# A table of change in volume per atom and distance to the site's neighbours for point defects in crystals that contain zirconium

The change in volume per atom and distance to the site's neighbours given below for 10 point defects in crystals that contain zirconium come from calculations with PET-OMat-S in UPET.

\begin{tabular}{lrrrr}
\hline
crystal & crystal structure & defect & change in volume (\%) & mean distance to neighbours (Å) \\
\hline
ZrFe2 & cubic Laves & 25\% Ta & -2.21 & 2.910 \\
ZrTe & WC type & 5.56\% Ti & -0.57 & 2.875 \\
Zr4Co7Si6 & Im-3m & 16.7\% Sn & 3.88 & 2.762 \\
Zr3Ti5Si8 & Pm & 20\% Ag & 1.75 & 2.755 \\
Zr2Ni & I4/mcm & 12.5\% Cu, +1.2\% biaxial strain in the (001) plane & 0.07 & 2.754 \\
Zr7HfN8 & I4/mmm & 7.14\% Sn & 1.84 & 2.404 \\
ZrHfN2 & C2/m & 6.25\% O & 0.14 & 2.366 \\
ZrTa5C6 & P-3m1 & 4.17\% B & 0.37 & 2.259 \\
ZrMoN2 & P-6m2 & 25\% W & 0.00 & 2.137 \\
Zr3HfO8 & P-4m2 & 16.7\% Ta & -1.24 & 1.925 \\
\hline
\end{tabular}

Sorting the crystals by distance to the site's neighbours gives no clear ordering of the change in volume per atom. Zr4Co7Si6 with 16.7% Sn and Zr2Ni with 12.5% Cu differ little in distance to the site's neighbours, at 2.762 Å and 2.754 Å, but clearly in change in volume per atom, at 3.88 % and 0.07 %. The distance to the site's neighbours is largest for ZrFe2 with 25% Ta (2.910 Å) and smallest for Zr3HfO8 with 16.7% Ta (1.925 Å).